For 6 crystals that contain arsenic I computed linear thermal expansion coefficient at 300 K, mean nearest-neighbour distance and elastic constant C13 at the PBEsol level in VASP. The table gives the values.

| crystal | structure | linear thermal expansion at 300 K (×10⁻⁶/K) | mean nearest-neighbour distance (Å) | C13 (GPa) |
|---|---|---|---|---|
| AlB2AsP2 | I-4m2 | 3.6 | 2.0817 | 74.41 |
| AlInSbAs | P3m1 | 4.2 | 2.5612 | 28.28 |
| GaIn2As3 | I-4m2 | 5.6 | 2.5553 | 45.89 |
| Ga3Sb2As | I-4m2 | 6.6 | 2.5652 | 40.28 |
| InAsO4 | I4_1/a | 8.3 | 1.8067 | 111.79 |
| SrFe2As2 | I4/mmm | 12.5 | 2.4758 | 65.31 |

The largest value of mean nearest-neighbour distance in this set, 2.5652 Å, is that of Ga3Sb2As. The smallest, 1.8067 Å, is that of InAsO4. Sorting by elastic constant C13 shows a tendency: the crystals with a higher elastic constant C13 mostly have a smaller mean nearest-neighbour distance. This does not hold for Ga3Sb2As and AlInSbAs. Although Ga3Sb2As has the higher elastic constant C13 (40.28 GPa against 28.28 GPa), its mean nearest-neighbour distance of 2.5652 Å is larger than that of AlInSbAs, 2.5612 Å.